## Calculated width of the top valence band and minimum direct gap of crystals that contain arsenic

The width of the top valence band and minimum direct gap of 8 crystals that contain arsenic were computed with the unnamed code, using r2SCAN, and are shown in the following table.

| crystal | top valence band width (eV) | minimum direct gap (eV) |
|---|---|---|
| InAs (zinc blende) | 2.8 | 0.08 |
| LaAs (rock salt) | 1.8 | 0.41 |
| Ba3As2 (P-3m1) | 0.8 | 0.77 |
| GaAs (zinc blende) | 3.4 | 0.97 |
| GaAlAs2 (R3m) | 2.1 | 1.35 |
| AlAs (zinc blende) | 2.9 | 2.63 |
| BAs (zinc blende) | 5.4 | 3.44 |
| Rb3AsF6 (Fm-3m) | 0.5 | 4.80 |

We see no clear connection between the width of the top valence band and the minimum direct gap of these crystals.